Listed are 9 films with (010) faces with their surface energy and mean nearest-neighbour distance, as calculated with PET-MAD-S 1.6 in UPET 0.3.1.

\begin{tabular}{lrrrr}
\hline
crystal & crystal structure & film & surface energy (J/m²) & mean nearest-neighbour distance (Å) \\
\hline
PdGe(010) & Pnma & 3.6 Å & 0.92 & 2.4760 \\
CuIrGe2(010) & Pnnm & 6.6 Å & 1.25 & 2.4251 \\
Pb5Se2S3(010) & Immm & 12.2 Å & 0.16 & 2.7568 \\
ZrTiNb2N4(010) & C2/m & 6.3 Å & 2.64 & 2.0648 \\
Sn2Sb2Se5(010) & Cm & 5.9 Å & 0.07 & 2.6447 \\
ScTi2N3(010) & Immm & 8.6 Å & 1.40 & 2.0812 \\
Hf2V2CN3(010) & C2/m & 6.1 Å & 2.74 & 1.9897 \\
GaIn2As2P(010) & Cm & 8.3 Å & 0.63 & 2.4489 \\
K2SiPbTe4(010) & C2/m & 6.3 Å & 0.17 & 2.8914 \\
\hline
\end{tabular}

The highest surface energy is found for Hf2V2CN3(010) and the lowest surface energy for Sn2Sb2Se5(010), at 2.74 J/m² and 0.07 J/m². Where the surface energy is higher, the mean nearest-neighbour distance is mostly smaller.

Against this tendency, K2SiPbTe4(010) has a higher surface energy than Sn2Sb2Se5(010) (0.17 J/m² against 0.07 J/m²) and still a larger mean nearest-neighbour distance (2.8914 Å against 2.6447 Å). Of the crystals listed, 3 contain nitrogen. Their mean surface energy is 2.26 J/m², compared with 0.53 J/m² for the others.